This memo covers 21 crystals of space group P3m1 that contain phosphorus. Their mean nearest-neighbour distance, density and formation energy come from PET-OMat-S calculations run in UPET and are given in the table that follows. The mean atomic mass is listed for reference only. It is taken from the formula and was not calculated.

| crystal | mean nearest-neighbour distance (Å) | density (g/cm³) | formation energy (eV/atom) | mean atomic mass (u) |
|---|---|---|---|---|
| InAu2As2P | 2.51 | 7.57 | 0.107 | 115 |
| MnHgPI | 2.74 | 6.54 | -0.075 | 103 |
| Ga2InSb2P | 2.62 | 5.04 | -0.095 | 88 |
| MnCdPI | 2.73 | 5.61 | -0.080 | 81 |
| Al3Sb3As5P | 2.54 | 4.07 | -0.047 | 71 |
| MnZnPI | 2.59 | 5.10 | -0.090 | 70 |
| MnNiPI | 2.45 | 6.05 | -0.115 | 68 |
| Ga4As3P | 2.45 | 4.82 | -0.342 | 67 |
| In4PN3 | 2.23 | 6.02 | 0.081 | 67 |
| In6PN5 | 2.22 | 6.23 | 0.069 | 66 |
| AlSbAsP | 2.52 | 3.72 | -0.098 | 64 |
| Al2InAs2P | 2.48 | 3.96 | -0.391 | 58 |
| AlIn3P2N2 | 2.26 | 4.92 | -0.020 | 58 |
| Ga3AsP2 | 2.40 | 4.39 | -0.382 | 58 |
| B3Sb2P | 2.12 | 5.27 | 0.254 | 51 |
| AlGa2InP4 | 2.41 | 3.78 | -0.396 | 51 |
| InBP2 | 2.13 | 4.30 | 0.148 | 47 |
| Al2InBP4 | 2.26 | 3.18 | -0.209 | 38 |
| BAsPN | 1.79 | 3.80 | 0.271 | 33 |
| AlSiP | 2.35 | 2.29 | -0.374 | 29 |
| B3AsP2 | 1.98 | 3.75 | -0.262 | 28 |

- Sorting by density and by mean atomic mass gives broadly similar orders, since crystals with a higher density tend to have a higher mean atomic mass.
- A counterexample: B3Sb2P (density 5.27 g/cm³, mean atomic mass 51 u) and Al3Sb3As5P (density 4.07 g/cm³, mean atomic mass 71 u). The density of B3Sb2P is higher, yet its mean atomic mass is lower.
- Why is Al3Sb3As5P less dense than B3Sb2P when its atoms are heavier? They are spread out more, at 28.95 Å³ per atom compared with 16.13 Å³, and with density being mean atomic mass over volume per atom, the volume difference wins.
- With almost equal density, 3.72 g/cm³ for AlSbAsP and 3.75 g/cm³ for B3AsP2, the two crystals still differ clearly in mean atomic mass, at 64 u and 28 u.

Keep in mind that these calculations say nothing about whether every crystal listed can actually be made. Some are known only on paper.